We calculated density, lattice parameter a and lattice parameter b for 6 crystals of space group Cmm2 that contain sulfur. The method was SevenNet-0+D3(BJ) and the program was SevenNet 0.13.0. The results are collected in the table below. The mean atomic mass follows from the formula alone. No calculation of the crystal is needed for it.

```
crystal     density (g/cm³)   a (Å)   b (Å)  mean atomic mass (u)
ZnIn2Se2S2            4.843  7.9677  8.0941                  73.9
Zn3CdSe2S2            4.910  7.9391  7.9945                  66.3
ZnGa2Se2S2            4.580  7.4676  7.6003                  61.0
Sc2ZnSe2S2            3.486  7.9078  8.2366                  53.9
ZrHfTi2S8             4.136  8.3686  8.3783                  51.8
ZnAl2Se2S2            3.710  7.3758  7.5336                  48.8
```

The lattice parameter a and the lattice parameter b tend to move together. A crystal with a larger lattice parameter a usually has a larger lattice parameter b as well. ZnIn2Se2S2 and Sc2ZnSe2S2 go against this tendency. ZnIn2Se2S2 has the larger lattice parameter a of the two (7.9677 Å and 7.9078 Å), but its lattice parameter b of 8.0941 Å is smaller than that of Sc2ZnSe2S2, which is 8.2366 Å.